## A table of longitudinal speed of sound, lattice parameter c, elastic constant C44 and elastic constant C33 for crystals with the wurtzite structure

The table below lists the longitudinal speed of sound, lattice parameter c, elastic constant C44 and elastic constant C33 of 10 crystals with the wurtzite structure, all calculated with SevenNet-0 in SevenNet.

| crystal | longitudinal speed of sound (km/s) | c (Å) | C44 (GPa) | C33 (GPa) |
|---|---|---|---|---|
| GeSn | 3.285 | 7.17 | 11.45 | 58 |
| InSb | 3.177 | 7.71 | 11.37 | 62 |
| CdSe | 3.388 | 7.18 | 11.06 | 67 |
| ZnTe | 3.414 | 7.16 | 13.74 | 72 |
| MgSe | 4.811 | 6.92 | 17.95 | 75 |
| MgS | 6.301 | 6.53 | 20.22 | 77 |
| InP | 4.583 | 6.86 | 28.91 | 87 |
| ZnSe | 4.166 | 6.66 | 19.77 | 104 |
| MgO | 7.811 | 5.18 | 49.46 | 129 |
| ZnO | 5.832 | 5.30 | 34.86 | 209 |

There is a general tendency for the lattice parameter c to be smaller where the elastic constant C33 is higher. InSb and GeSn run against this tendency. Although the elastic constant C33 of InSb is higher, 62 GPa as against 58 GPa, its lattice parameter c (7.71 Å) is larger than that of GeSn (7.17 Å). The elastic constant C33 drops steadily along MgO 129 GPa, MgS 77 GPa, MgSe 75 GPa, as one element is replaced by the next heavier member of its group. ZnO stands out with the highest elastic constant C33, 209 GPa, whereas the lowest value, 58 GPa, is found for GeSn. The 3 crystals that contain zinc have a mean elastic constant C33 of 128 GPa, compared with 79 GPa for the others.